Formation energy and minimum direct gap of crystals of space group Pna2_1

For this exercise we computed the formation energy and minimum direct gap of 6 crystals of space group Pna2_1 with r2SCAN+D3(BJ), using VASP, and collected the results in the following table. Only the mean atomic mass stands apart here, as it is obtained from the formula and not from the calculations.

```
crystal   formation energy (eV/atom)  minimum direct gap (eV)  mean atomic mass (u)
MgGeAs2                        -0.35                    1.389                    62
ZnSnN2                         -0.17                    0.572                    53
MgGeN2                         -0.82                    3.348                    31
LiH3Se3C                       -0.08                    2.249                    32
LiH3CS3                        -0.30                    2.786                    15
LiH3CO3                        -1.32                    5.806                     9
```

On the whole, the mean atomic mass falls as the minimum direct gap rises: where the minimum direct gap is larger, the mean atomic mass is usually lower. Contrary to this tendency, MgGeAs2 has a larger minimum direct gap than ZnSnN2 (1.389 eV against 0.572 eV), while its mean atomic mass is higher (62 u against 53 u). As for the minimum direct gap, the two ends of the range are marked by LiH3CO3 with 5.806 eV and by ZnSnN2 with 0.572 eV. A mean minimum direct gap of 3.614 eV is found for the 3 crystals that contain carbon, against 1.770 eV for all the others.